## Crystals of space group C2/m: Young's modulus, transverse speed of sound, band gap and refractive index

Listed below are 10 crystals of space group C2/m with their Young's modulus, transverse speed of sound, band gap and refractive index, as obtained from PBEsol calculations in VASP.

```
crystal     Young's modulus (GPa)  transverse speed of sound (km/s)  band gap (eV)  long-wavelength refractive index
Li6H5F                         99                             6.241            3.7                               1.9
ZrSi2GeO8                     348                             5.180            3.0                               2.1
Y2C3N6                        120                             3.560            2.4                               2.2
ScAlCu2O4                     157                             3.481            2.0                               2.4
Al2Cu3RhO6                    185                             3.431            1.6                               2.7
Al2InCu3O6                    172                             3.375            1.3                               2.4
Na3Y2InS6                      75                             2.915            1.9                               2.4
Ta2CdO6                       130                             2.506            3.7                               2.1
LuYO3                         136                             2.499            4.1                               2.1
Ca6AsP2I3                      56                             2.488            1.4                               2.5
```

Across the table, the refractive index ranges from 1.9 for Li6H5F to 2.7 for Al2Cu3RhO6. The table shows a tendency for the refractive index to be lower in crystals whose band gap is larger. An exception is Al2Cu3RhO6: its band gap is larger than that of Al2InCu3O6 (1.6 eV against 1.3 eV), but its refractive index is higher (2.7 against 2.4). For the 3 entries that contain copper, the mean refractive index is 2.5, compared with 2.2 for all other entries.